The bulk moduli of crystals of two elements

For 18 crystals of two elements, the bulk moduli were calculated with PBEsol using VASP 6.6.1, and the results are collected in the following table. Unlike the other columns, the mean atomic mass is not calculated but follows directly from the formula.

| crystal | structure | mean atomic mass (u) | bulk modulus (GPa) |
|---|---|---|---|
| Hg3Sb | Pmmm | 180.88 | 47 |
| Au3N | ReO3 type | 151.23 | 120 |
| Te8S | C2 | 116.98 | 33 |
| AgMo3 | P4/mmm | 98.93 | 207 |
| PdMo3 | Cu3Au type | 98.57 | 268 |
| CdSe | NiAs type | 95.69 | 71 |
| PbCl2 | fluorite | 92.70 | 44 |
| Co2Ag | I4/mmm | 75.25 | 167 |
| WS3 | ReO3 type | 70.00 | 104 |
| K2Te | antifluorite | 68.60 | 14 |
| Co2Cu | P-3m1 | 60.47 | 199 |
| ScFe2 | cubic Laves | 52.22 | 155 |
| TiN | NiAs type | 30.94 | 294 |
| SiS2 | P3_221 | 30.74 | 35 |
| YH3 | ReO3 type | 22.98 | 36 |
| Mg4N | Pm-3m | 22.25 | 65 |
| Be3Ni | Cu3Au type | 21.43 | 159 |
| Li3Sc | Cu3Au type | 16.44 | 23 |

Judging from these values, bulk modulus and mean atomic mass are not related in any evident manner.